### Crystals of space group P-3m1: elastic constant C13, elastic constant C33 and transverse speed of sound

Calculations with PBEsol in VASP gave the elastic constant C13, elastic constant C33 and transverse speed of sound listed here for 10 crystals of space group P-3m1.

| crystal | C13 (GPa) | C33 (GPa) | transverse speed of sound (km/s) |
|---|---|---|---|
| LuGa2InO6 | 143.24 | 267.27 | 3.24 |
| BaCd2Sb2 | 25.70 | 63.08 | 1.58 |
| Ca3Sb2 | 29.23 | 35.60 | 2.10 |
| LiIrS2 | 38.83 | 89.10 | 2.55 |
| Sr3SeS2 | 34.07 | 82.83 | 2.84 |
| LuScO3 | 121.31 | 212.42 | 2.37 |
| CaAl2C2 | 48.99 | 244.62 | 6.07 |
| ZnCoTe2 | 68.56 | 121.18 | 1.97 |
| Hf2TaC3 | 157.55 | 539.97 | 3.98 |
| Y3Mg2Zn | 20.53 | 104.54 | 2.44 |

Crystals with a higher transverse speed of sound mostly have a higher elastic constant C33 as well. Compare Sr3SeS2 and LuScO3: the transverse speed of sound is 2.84 km/s for Sr3SeS2 and 2.37 km/s for LuScO3, while the elastic constant C33 is 82.83 GPa and 212.42 GPa. So the crystal with the higher transverse speed of sound here has the lower elastic constant C33. At 6.07 km/s, the transverse speed of sound of CaAl2C2 is the highest in the table. The lowest is that of BaCd2Sb2, at 1.58 km/s.